# Overview of the band gaps of crystals of space group Amm2

The table below lists the band gaps of 10 crystals of space group Amm2, which I calculated with WC in SIESTA. Note on the mean atomic mass: it follows from the formula and does not depend on the calculations.

```
crystal        band gap (eV)  mean atomic mass (u)
NaLuTi2O6               2.29                 38.97
Al13CdCo2               0.00                 36.32
In3Ag2Au                0.00                126.19
BaTiO3                  2.02                 46.64
MgCd3Te4                1.05                108.99
ZrHfCo4Si2Ge2           0.00                 70.69
Ni8Si6GeSn              0.00                 51.84
KYHf2S6                 0.52                 67.73
NbWO5                   0.00                 50.96
HfTiPb2O6               2.58                 73.68
```

In this table I see no clear relation between the band gap and the mean atomic mass. The 3 crystals that contain titanium have a mean band gap of 2.30 eV, compared with 0.22 eV for the others.